## Phosphorus-doped crystals: distance to the site's neighbours, change in volume per atom and maximum gap near the Fermi level

Here we look at 16 phosphorus-doped crystals. For each one, the table gives the distance to the site's neighbours, change in volume per atom and maximum gap near the Fermi level, calculated with PBEsol using the unnamed code.

```
crystal      crystal structure                     defect  mean distance to neighbours (Å)  change in volume (%)  max. gap near the Fermi level (eV)
Mg2Zn3Te5                  R3m  P-doped, cell of 40 atoms                           2.4562                −1.797                                 1.4
Si9Ge                       Cm  P-doped, cell of 30 atoms                           2.3334                −0.904                                 0.5
PbTe                 rock salt  P-doped, cell of 32 atoms                           3.0084                −0.897                                 0.6
Mg2Zn2HgSe5              I-4m2  P-doped, cell of 50 atoms                           2.4520                −0.343                                 0.9
ZnCd5S6                   P3m1  P-doped, cell of 36 atoms                           2.4319                 0.033                                 0.9
Na2In3AgS6                C2/m  P-doped, cell of 36 atoms                           2.7140                 0.145                                 0.6
Ga2CdS4                    I-4  P-doped, cell of 35 atoms                           2.3777                 0.465                                 1.2
MgS                     P6_3mc  P-doped, cell of 48 atoms                           2.5239                 0.524                                 2.4
RbLaS2                    R-3m  P-doped, cell of 28 atoms                           2.9451                 0.620                                 1.7
BiFeO3                     R3c  P-doped, cell of 40 atoms                           2.2189                 0.857                                 0.8
SiC                     P6_3mc  P-doped, cell of 48 atoms                           2.1584                 2.457                                 1.0
ZnMoO4                    P2/c  P-doped, cell of 48 atoms                           2.1275                 2.670                                 1.0
BaLa2PdO5               P4/mbm  P-doped, cell of 36 atoms                           2.1638                 3.224                                 1.4
ThHfSi2O8                I-4m2  P-doped, cell of 36 atoms                           2.1130                 3.283                                 1.8
K2PtC2                   P-3m1  P-doped, cell of 30 atoms                           1.5939                 3.864                                 0.6
ScGa5N6                     R3  P-doped, cell of 24 atoms                           2.2542                 5.416                                 1.6
```

The largest distance to the site's neighbours belongs to P-doped PbTe (3.0084 Å), and the smallest to P-doped K2PtC2 (1.5939 Å). There is a tendency here: a larger distance to the site's neighbours usually goes along with a smaller change in volume per atom. Here is one case that does not fit: the distance to the site's neighbours is 2.9451 Å for P-doped RbLaS2 and 2.3334 Å for P-doped Si9Ge, while the change in volume per atom is 0.620 % for P-doped RbLaS2 and −0.904 % for P-doped Si9Ge, so P-doped RbLaS2 has the larger change in volume per atom of the two. P-doped BiFeO3 and P-doped ScGa5N6 have nearly the same distance to the site's neighbours (2.2189 Å and 2.2542 Å), but clearly different values of the change in volume per atom: 0.857 % and 5.416 %. If you take only the 5 crystals that contain sulfur, their distance to the site's neighbours averages 2.5985 Å, compared with 2.2618 Å for the rest.